Single layers compared by mean nearest-neighbour distance and work function

We report here the mean nearest-neighbour distance and work function of 15 single layers. Each value comes from a PBE+D3(BJ) calculation run in VASP 6.6.1.

```
crystal     mean nearest-neighbour distance (Å)  work function (eV)
CoSe                                      2.309                 4.3
NbIN                                      2.351                 3.7
VSn2S6                                    2.467                 6.0
ZrTaS4                                    2.488                 5.2
TaSnS4                                    2.493                 5.5
VInSe4                                    2.496                 5.6
NbSeS                                     2.512                 5.8
VPt3Se8                                   2.514                 5.3
Ta2Se3S                                   2.528                 5.5
WSe2                                      2.539                 4.9
MoTeSe                                    2.600                 4.6
HfTiTe2Se2                                2.663                 4.9
AlSb                                      2.785                 4.1
ZrSnTe4                                   2.910                 5.1
InSbTe3                                   2.961                 4.9
```

In this table, the work function and the mean nearest-neighbour distance show no clear relation to each other.